A table of lattice parameter a and minimum direct gap for crystals with the cubic perovskite structure

Take 9 crystals with the cubic perovskite structure. Their lattice parameter a and minimum direct gap were worked out with rev-vdW-DF2 in CP2K 2026.2, and that is what the table shows. The mean atomic mass column is different from the others, since it comes straight from the formula rather than from any calculation.

| crystal | mean atomic mass (u) | a (Å) | minimum direct gap (eV) |
|---|---|---|---|
| CsGeBr3 | 89.05 | 5.56 | 0.7 |
| CsGeCl3 | 62.38 | 5.29 | 1.0 |
| BaSnO3 | 60.81 | 4.20 | 0.8 |
| SnPbO3 | 74.78 | 4.14 | 1.5 |
| HfPbO3 | 86.74 | 4.13 | 2.5 |
| KNbO3 | 36.00 | 4.02 | 2.1 |
| KTaO3 | 53.61 | 3.99 | 2.9 |
| PbTiO3 | 60.61 | 3.96 | 1.7 |
| SrTiO3 | 36.70 | 3.93 | 2.2 |

If you sort by lattice parameter a, the minimum direct gaps tend to drop as you go, so a larger lattice parameter a mostly goes with a smaller minimum direct gap. Compare HfPbO3 with PbTiO3. The lattice parameter a is larger for HfPbO3 (4.13 Å against 3.96 Å), but the minimum direct gap of HfPbO3 is larger (2.5 eV against 1.7 eV). If you run down the column, CsGeBr3 has the largest lattice parameter a at 5.56 Å, and SrTiO3 has the smallest at 3.93 Å. SnPbO3 and HfPbO3 have nearly the same lattice parameter a, 4.14 Å and 4.13 Å, yet their minimum direct gaps are clearly apart, at 1.5 eV and 2.5 eV.